The table lists the lattice parameter a, formation energy and density of 15 crystals of space group P3m1 that contain carbon, all calculated with rev-vdW-DF2 in VASP.

```
crystal,a (Å),formation energy (eV/atom),density (g/cm³)
Pb2Te5SeC,4.16,0.3752,7.35
GePb4C3,3.89,1.2641,8.86
SrSnCO,3.77,-0.8442,5.11
GeSn5C4,3.66,0.7591,6.46
Ge3Sn3Pb5C5,3.61,0.9300,7.78
Mo3Ge2Sn3C4,3.53,0.5572,6.95
ZrGeSnC,3.48,0.3762,6.01
Zr3Ta3Ge2C4,3.40,-0.0392,7.98
Hf2Si6Ge3C5,3.26,0.0532,5.73
Ta4Ge3Sn2C3,3.25,0.4862,9.17
NbSiC2,3.22,0.0589,4.85
TiSi3C4,3.13,-0.1917,3.37
Si5SnPbC5,3.12,-0.1021,5.35
HfSi5SnC5,3.11,-0.0940,5.43
TiSi5SnC5,3.10,-0.0881,4.10
```

The formation energy spans from SrSnCO, at −0.8442 eV/atom, to GePb4C3, at 1.2641 eV/atom. Sort by formation energy and the density mostly climbs along, though a few crystals step out of line. GeSn5C4 breaks this: its formation energy is higher than that of Zr3Ta3Ge2C4, 0.7591 eV/atom against −0.0392 eV/atom, yet its density is lower, 6.46 g/cm³ against 7.98 g/cm³. Split the table: the 8 crystals that contain germanium average 0.5484 eV/atom in formation energy, the remaining ones −0.1266 eV/atom.